We start from a table of 7 point defects in crystals that contain cobalt. For each one it gives the density of states near the Fermi level and maximum atomic spin moment, as calculated with LDA (VWN) in FLEUR MaX-R8.1. The crystal structures used here had been relaxed beforehand with PBEsol.

```
crystal       crystal structure    defect  DOS within 0.4 eV of the Fermi level (states/eV per atom)  max. spin moment of an atom (μB)
Co3NiSi4                 P4/mmm  16.7% Fe                                                       0.70                               0.8
Co5Ru2Si2Ge2               P3m1    20% Al                                                       0.89                               1.0
Co3Rh3Ru2                  P3m1  16.7% Zn                                                       1.23                               1.7
Co2Pt3Ir                  P-3m1  16.7% Pd                                                       1.26                               1.9
Fe3Co                      R-3m    20% Ni                                                       1.00                               2.4
MnCoSn2                 Heusler    25% Pb                                                       1.07                               2.9
CoNiPt2                    Cmmm    25% Fe                                                       1.31                               2.9
```

If we order the crystals by density of states near the Fermi level, the maximum atomic spin moment mostly increases along the list as well. Not every pair follows this. Although Co3Rh3Ru2 with 16.7% Zn has a higher density of states near the Fermi level than Fe3Co with 20% Ni (1.23 states/eV per atom against 1.00 states/eV per atom), its maximum atomic spin moment is smaller (1.7 μB against 2.4 μB). The highest density of states near the Fermi level in the table is that of CoNiPt2 with 25% Fe, at 1.31 states/eV per atom. At the other end stands Co3NiSi4 with 16.7% Fe, with 0.70 states/eV per atom.